## Mean nearest-neighbour distance, density and formation energy of crystals of space group Pm

Below are 17 crystals of space group Pm with their mean nearest-neighbour distance, density and formation energy, all computed with PET-MAD-S 1.6 using UPET.

\begin{tabular}{lrrr}
\hline
crystal & mean nearest-neighbour distance (Å) & density (g/cm³) & formation energy (eV/atom) \\
\hline
Cu2AgAu3Sn2 & 2.683 & 12.200 & 0.03 \\
Si7SnC8 & 1.896 & 3.867 & -0.13 \\
LuSbPNF2 & 2.142 & 5.850 & -1.75 \\
Al2Ga2As2PN & 2.181 & 4.240 & -0.42 \\
InCu3Ag2Sn2 & 2.662 & 8.801 & 0.10 \\
NbW2Mo & 2.752 & 14.114 & -0.04 \\
Mg2ZnCdSe4 & 2.526 & 4.328 & -1.13 \\
ZrSi2N4 & 1.790 & 3.968 & -1.20 \\
HfSi3Ge2N8 & 1.774 & 5.163 & -0.89 \\
Cd2Hg2TeSeS2 & 2.614 & 6.437 & -0.47 \\
Si2Ge3C3 & 1.855 & 4.712 & 0.44 \\
Si4GeSn3 & 2.476 & 4.353 & 0.13 \\
GeSnPb3C3 & 2.321 & 8.286 & 1.13 \\
Si8GeC3 & 1.989 & 3.027 & 0.46 \\
Y2Sc3Al2InN8 & 2.225 & 5.345 & -1.57 \\
InCuAgSn & 2.717 & 8.326 & 0.06 \\
CuAg5Ge2 & 2.769 & 9.360 & 0.16 \\
\hline
\end{tabular}

Crystals with a larger mean nearest-neighbour distance tend to have a higher density. Not every pair fits. Although the mean nearest-neighbour distance of Mg2ZnCdSe4 is larger than that of LuSbPNF2 (2.526 Å, 2.142 Å), its density, 4.328 g/cm³, is lower than the 5.850 g/cm³ of LuSbPNF2. The mean nearest-neighbour distance ranges from 1.774 Å for HfSi3Ge2N8 to 2.769 Å for CuAg5Ge2.